# Volume per atom and minimum optical phonon frequency for crystals that contain oxygen

Here we look at 11 crystals that contain oxygen. Their volume per atom and minimum optical phonon frequency were calculated with SevenNet-0+D3(BJ), using SevenNet 0.13.0, and are collected in the table.

```
crystal	volume per atom (Å³)	min. optical phonon at Γ (cm⁻¹)
LuAlO3 (R3c)	10.06	107.4
Sr2NiSeO6 (I4/m)	11.75	34.6
SiSnCO6 (P2)	13.46	-158.3
BaMgS2O7 (Ama2)	12.59	-475.8
Sc2ZrSiO7 (Cmc2_1)	11.19	-57.5
ScGa2BiO6 (R3)	11.46	122.6
Al2AsNO8 (P222)	14.53	61.7
SrCaZr2O6 (Cmmm)	13.78	-109.3
Hg3PIO4 (P2_13)	17.47	16.9
LaAl2BiO6 (I-42m)	10.80	-130.6
TiAl2PbO6 (P4/mmm)	10.16	-361.1
```

In this set, no crystal has a minimum optical phonon frequency above that of ScGa2BiO6 (122.6 cm⁻¹), and none has one below that of BaMgS2O7 (-475.8 cm⁻¹). Knowing the minimum optical phonon frequency of a crystal here tells us little about its volume per atom. Look at the phonon frequencies listed in the table. Any value printed with a minus sign is really an imaginary frequency, and its presence means the structure is not stable in the form given.